## Computed mean nearest-neighbour distance, density and formation energy of crystals of space group P4mm

This table gives the mean nearest-neighbour distance, density and formation energy of 13 crystals of space group P4mm. The values come from PBEsol calculations run in GPAW. The mean atomic mass was taken from the formula, not from the calculations.

| crystal | mean nearest-neighbour distance (Å) | mean atomic mass (u) | density (g/cm³) | formation energy (eV/atom) |
|---|---|---|---|---|
| NiAgIr2 | 2.6093 | 137.75 | 16.56 | 0.16 |
| CuAu2Sn | 2.7013 | 144.05 | 13.75 | -0.06 |
| TaWSi2Ge2 | 2.6629 | 94.37 | 10.70 | -0.30 |
| AgBiO2 | 2.2675 | 87.21 | 9.68 | -0.59 |
| Al3NiRhIr | 2.5401 | 72.46 | 9.37 | -0.87 |
| V3InCu3Pd | 2.5939 | 70.59 | 8.60 | 0.02 |
| TiWSi2Ge2 | 2.6607 | 72.19 | 8.31 | -0.33 |
| In5Cu2Sn | 2.8895 | 102.49 | 8.03 | 0.04 |
| BaPd2SeC | 2.4650 | 88.23 | 7.78 | -0.18 |
| Sr2TiPbO6 | 2.0942 | 52.63 | 6.26 | -2.44 |
| LiYZn4Ge4 | 2.5688 | 64.79 | 5.92 | -0.23 |
| WSO6 | 1.6037 | 38.99 | 5.36 | -1.36 |
| SrTiO3 | 2.0859 | 36.70 | 5.14 | -3.24 |

Crystals with a higher formation energy mostly have a larger mean nearest-neighbour distance as well. This is a tendency, and exceptions occur. Against the trend, the mean nearest-neighbour distance of NiAgIr2 is smaller than that of CuAu2Sn, at 2.6093 Å against 2.7013 Å. This holds although the formation energy of NiAgIr2 is higher, at 0.16 eV/atom against -0.06 eV/atom. NiAgIr2 has the highest formation energy, with 0.16 eV/atom. SrTiO3 has the lowest, with -3.24 eV/atom.